**Data memo: minimum direct gap, effective electron mass and mean nearest-neighbour distance of crystals that contain tin**

Scope: 10 crystals that contain tin. Quantities: minimum direct gap, effective electron mass and mean nearest-neighbour distance. Method: HSE06+D3, run in VASP 6.6.1.

| crystal | structure | minimum direct gap (eV) | electron mass (mₑ) | mean nearest-neighbour distance (Å) |
|---|---|---|---|---|
| SnO | Cmce | 2.527 | 0.310 | 2.132 |
| SnS2 | P2_1/c | 3.054 | 0.354 | 2.399 |
| SnS2 | P6_3mc | 2.537 | 0.413 | 2.557 |
| SnS2 | CdI2 type | 2.831 | 0.447 | 2.557 |
| Ga2SnI6 | R3 | 2.674 | 0.513 | 2.634 |
| SnH9C3Br | P2_1/m | 5.724 | 0.554 | 1.269 |
| SnH9C3Cl | P2_1/m | 6.058 | 0.561 | 1.257 |
| SnH9C3I | P2_1/m | 5.239 | 0.887 | 1.283 |
| FeSn2C6N6 | P-3 | 4.980 | 1.709 | 1.355 |
| SnH22C16Br6N2F2 | P-1 | 3.363 | 2.334 | 1.325 |

Sorting by mean nearest-neighbour distance shows a tendency: a larger mean nearest-neighbour distance is usually paired with a smaller minimum direct gap. One exception is SnS2 (CdI2 type) against SnO: SnS2 (CdI2 type) has the larger mean nearest-neighbour distance (2.557 Å against 2.132 Å), yet its minimum direct gap is larger (2.831 eV against 2.527 eV). The mean nearest-neighbour distance increases steadily down the group in the series SnH9C3Cl 1.257 Å, SnH9C3Br 1.269 Å, SnH9C3I 1.283 Å. The mean nearest-neighbour distance ranges from 1.257 Å for SnH9C3Cl to 2.634 Å for Ga2SnI6.